**Calculated change in volume per atom, maximum gap near the Fermi level and distance to the site's neighbours of point defects in crystals that contain oxygen**

This entry gives the calculated change in volume per atom, maximum gap near the Fermi level and distance to the site's neighbours for 7 point defects in crystals that contain oxygen, obtained with r2SCAN in VASP.

| crystal | crystal structure | defect | change in volume (%) | max. gap near the Fermi level (eV) | mean distance to neighbours (Å) |
|---|---|---|---|---|---|
| KLaHf2O6 | I-42m | Na-doped, cell of 40 atoms | -0.571 | 4.59 | 3.1280 |
| Ba2TaGaO6 | Fm-3m | Na-doped, cell of 40 atoms | -0.956 | 4.49 | 2.8451 |
| Ba2SrTi3O9 | Amm2 | Sc-doped, cell of 30 atoms | 1.723 | 2.52 | 2.0988 |
| Ba2HfTiO6 | Amm2 | Zr-doped, cell of 40 atoms | 1.186 | 3.04 | 2.0900 |
| Na3SbO4 | P2/c | 12.5% N | 2.260 | 1.42 | 2.0218 |
| Ba3MgNb2O9 | P-3m1 | 16.7% Ti | -0.444 | 3.24 | 2.0093 |
| Y2TaNbO8 | C2 | 12.5% P | 6.431 | 0.79 | 1.9797 |

No crystal here exceeds Y2TaNbO8 with 12.5% P in change in volume per atom (6.431 %), and none falls below Na-doped Ba2TaGaO6 (-0.956 %). The maximum gap near the Fermi level and the change in volume per atom mostly run in opposite directions: a larger maximum gap near the Fermi level usually comes with a smaller change in volume per atom. One exception involves Na-doped KLaHf2O6 and Na-doped Ba2TaGaO6. The maximum gap near the Fermi level of Na-doped KLaHf2O6 (4.59 eV) exceeds that of Na-doped Ba2TaGaO6 (4.49 eV), while its change in volume per atom (-0.571 %) is larger than that of Na-doped Ba2TaGaO6 (-0.956 %). Averaged over the 4 crystals that contain barium, the change in volume per atom is 0.377 %. The remaining crystals average 2.707 %.